The band gaps given here for 7 crystals that contain lutetium were obtained by calculation, with PBE as the method and GPAW as the code. Before these calculations, the crystal structures had been relaxed with a different method, PBEsol. The mean atomic mass is not a calculated result. It follows directly from the chemical formula.

```
crystal,band gap (eV),mean atomic mass (u)
LuSc2AlO6 (P-6m2),3.60,39
LaLuO3 (P3m1),4.12,72
LuYAl2O6 (P3m1),2.81,41
LuYAl2O6 (P-3m1),3.62,41
CeLuO3 (P3m1),0.00,73
Lu2CoPtC2 (Pmmm),0.00,105
LaLuMgGe2 (Cmmm),0.00,97
```

A mean band gap of 3.34 eV is found for the 3 crystals that contain aluminium, and one of 1.03 eV for the remaining crystals. Comparing the columns shows that a lower mean atomic mass mostly accompanies a larger band gap, even if the pattern has exceptions. One exception is LaLuO3 compared with LuSc2AlO6. Although the band gap of LaLuO3 is larger, at 4.12 eV against 3.60 eV, its mean atomic mass of 72 u is higher than the 39 u of LuSc2AlO6.